Computed formation energy, bulk modulus and volume per atom of crystals that contain gallium

For 14 crystals that contain gallium, the table gives the formation energy, bulk modulus and volume per atom. These values come from calculations with PET-OMat-S, carried out in UPET. The column for mean atomic mass is determined by the formula alone, not by the calculations.

```
crystal         structure  formation energy (eV/atom)  bulk modulus (GPa)  volume per atom (Å³)  mean atomic mass (u)
AlGa5Sb6               Pm                      -0.142               46.59                30.052                  92.2
Ga5InSb5As             Cm                      -0.148               43.62                29.937                  95.6
AlGaIn2As4           P3m1                      -0.288               53.52                26.606                  78.3
GaIn2As2P            Imm2                      -0.256               54.80                26.489                  80.0
Ga2In3As2P3           R3m                      -0.262               58.31                25.403                  72.7
Al2GaIn2P5             C2                      -0.425               71.61                22.869                  50.8
ScAl6Ga3In2P12         P1                      -0.510               73.03                22.186                  42.4
Al3Ga2As2P3            Cm                      -0.486               72.56                21.916                  46.3
LaGa5Fe            P4/mmm                      -0.366               73.10                19.093                  77.6
Sc4GaPt3             R-3m                      -1.069              119.73                18.327                 104.3
Li4Ga4SiGe3         P-43m                      -0.215               54.80                17.729                  46.1
MnGa2              P4/mmm                      -0.186               99.48                16.123                  64.8
Sc2AlGaIn2N6           Cm                      -0.863              141.82                13.775                  41.7
Mg4GaNi5             P4/m                      -0.225               96.39                13.669                  46.0
```

On the whole, crystals with a higher bulk modulus have a smaller volume per atom, though there are exceptions. ScAl6Ga3In2P12 does not fit this tendency: its bulk modulus is higher than that of Li4Ga4SiGe3 (73.03 GPa against 54.80 GPa), yet its volume per atom is larger (22.186 Å³ against 17.729 Å³). The bulk modulus spans from 43.62 GPa for Ga5InSb5As up to 141.82 GPa for Sc2AlGaIn2N6. If we separate out the 3 crystals that contain scandium, their mean bulk modulus is 111.53 GPa, against 65.89 GPa for the rest.